**The effective electron mass and band gap of crystals that contain arsenic**

Below are calculated values for 16 crystals that contain arsenic. The table gives the effective electron mass and band gap, computed with PBE in FLEUR MaX-R8.1. The crystal structures were relaxed beforehand with another method, PBEsol. The mean atomic mass comes from the formula, not from the calculations.

```
crystal        structure  mean atomic mass (u)  electron mass (mₑ)  band gap (eV)
Mg6AsP3             R-3m                  31.4                0.30            0.6
Al3AsP2             P3m1                  36.3                0.33            1.3
Al2AsP               R3m                  40.0                0.32            1.4
BAs             wurtzite                  42.9                0.32            1.1
K2CuAsCl6          Fm-3m                  42.9                0.35            0.4
Ca5As3H         P6_3/mcm                  47.4                0.94            0.4
AlAs         zinc blende                  51.0                0.32            1.5
Al2GaAs3           I-4m2                  58.1                0.10            1.3
AlBSbAs              R3m                  58.6                0.33            0.7
AlInAsP             Pmm2                  61.9                0.11            1.1
BaMg2As2           P-3m1                  67.2                0.37            1.1
Al2Ga2SbAs3        P-4m2                  67.5                0.07            0.7
AlInAs2            P-4m2                  72.9                0.06            0.7
CaMg2BiAs           P3m1                  74.5                0.09            0.6
BaSrAsI              R3m                 106.7                0.43            1.3
BaInAs              P3m1                 109.0                0.46            0.5
```

No clear link between the band gap and the effective electron mass appears in these results.